Density and mean nearest-neighbour distance for a set of crystals of three elements

This table collects calculated density and mean nearest-neighbour distance for 11 crystals of three elements. The calculations were carried out in the unnamed plane-wave code with PBEsol. Unlike the other columns, the mean atomic mass comes straight from the formula rather than from the calculations.

| crystal | density (g/cm³) | mean nearest-neighbour distance (Å) | mean atomic mass (u) |
|---|---|---|---|
| NbIr6Ge6 (P6/mmm) | 13.92 | 2.53 | 129.4 |
| Tl4SeS3 (Fmm2) | 7.95 | 2.77 | 124.1 |
| In3Ag4Au (P-6m2) | 10.30 | 2.89 | 121.6 |
| HoNiSb (half-Heusler) | 9.33 | 2.71 | 115.1 |
| WMoN (I4_1md) | 13.75 | 2.08 | 97.9 |
| PdRuGe2 (P2_1) | 10.16 | 2.50 | 88.2 |
| WPN (P3m1) | 10.43 | 1.84 | 76.3 |
| HfTiSi2 (Pmc2_1) | 7.48 | 2.52 | 70.6 |
| Cu2SiSe3 (Cc) | 5.36 | 2.32 | 65.3 |
| SiSn3O8 (C2) | 5.52 | 1.90 | 42.7 |
| Sc3GaN4 (C2/m) | 5.03 | 2.18 | 32.6 |

There is a general tendency for the mean nearest-neighbour distance to be larger where the mean atomic mass is higher. One exception concerns WMoN and HfTiSi2. The mean atomic mass is higher for WMoN (97.9 u) than for HfTiSi2 (70.6 u), while the mean nearest-neighbour distance of WMoN, at 2.08 Å, is smaller than that of HfTiSi2, at 2.52 Å. A further exception is found with WPN and Sc3GaN4. Here WPN has the higher mean atomic mass (76.3 u against 32.6 u), yet its mean nearest-neighbour distance is smaller than that of Sc3GaN4 (1.84 Å against 2.18 Å). Of the crystals in the table, In3Ag4Au has the largest mean nearest-neighbour distance (2.89 Å) and WPN has the smallest mean nearest-neighbour distance (1.84 Å).